Using GPAW and the LDA method, we computed the density of states near the Fermi level and work function for 8 films that contain tungsten, and the table gathers them in one place. These calculations start from structures that had already been relaxed, using PBE rather than the method applied here.

```
crystal	crystal structure	film	DOS within 0.2 eV of the Fermi level (states/eV per atom)	work function (eV)
TaWSi4(100)	Cmmm	4.6 Å	0.9	4.69
WSi2(001)	I4/mmm	15.7 Å	0.4	4.68
W3Si5Ge(010)	Fmm2	6.9 Å	0.7	4.60
HfW(100)	Cmmm	10.0 Å	1.4	3.89
TiAl4W(010)	Amm2	9.6 Å	0.7	4.51
CoWP(010)	Pnma	7.5 Å	1.0	5.10
Tl2WCl6(111)	Fm-3m	17.4 Å	1.2	4.70
TiWC(11-20)	P3m1	7.5 Å	0.8	3.95
```

There is no evident pattern connecting the work function with the density of states near the Fermi level among these crystals. Compare TaWSi4(100) and WSi2(001). Their work function hardly differs, at 4.69 eV and 4.68 eV, while their density of states near the Fermi level is clearly apart, at 0.9 states/eV per atom and 0.4 states/eV per atom.